Listed below are 14 films with (10-11) faces together with their surface energy and mean nearest-neighbour distance. All values were calculated with EAM using LAMMPS 22 Jul 2025.

```
crystal          crystal structure   film  surface energy (J/m²)  mean nearest-neighbour distance (Å)
Ag2Au(10-11)             CdI2 type  9.6 Å                    0.9                                2.809
AlNi(10-11)                 P6/mmm  7.6 Å                    1.6                                2.445
Ru(10-11)                      hcp  6.1 Å                    3.0                                2.640
Ag(10-11)                     R-3m  7.4 Å                    0.7                                2.855
Ni3Au2(10-11)                 R-3m  7.0 Å                    1.3                                2.507
Ag6Au7(10-11)                 R-3m  9.3 Å                    0.9                                2.735
Ni2Pt(10-11)                 P-3m1  8.5 Å                    2.4                                2.470
AlAg(10-11)                   R-3m  5.1 Å                    1.1                                2.760
Al4Ni(10-11)                  R-3m  7.3 Å                    1.1                                2.637
AlCu4(10-11)                  R-3m  9.2 Å                    1.3                                2.513
Co2Ni2Cu(10-11)               R-3m  4.2 Å                    2.1                                2.417
Ni(10-11)                      hcp  9.4 Å                    1.8                                2.455
Ag3Au2(10-11)                 R-3m  9.9 Å                    1.1                                2.775
AlCu(10-11)                   R-3m  9.6 Å                    1.4                                2.444
```

When the crystals are compared by surface energy, those with the higher values are mostly found to have a smaller mean nearest-neighbour distance. An exception is found for Ru(10-11) and AlCu(10-11): the surface energy of Ru(10-11) is higher (3.0 J/m² against 1.4 J/m²), yet its mean nearest-neighbour distance is larger (2.640 Å against 2.444 Å). Among the listed crystals, the mean nearest-neighbour distance is largest for Ag(10-11), at 2.855 Å, and smallest for Co2Ni2Cu(10-11), at 2.417 Å.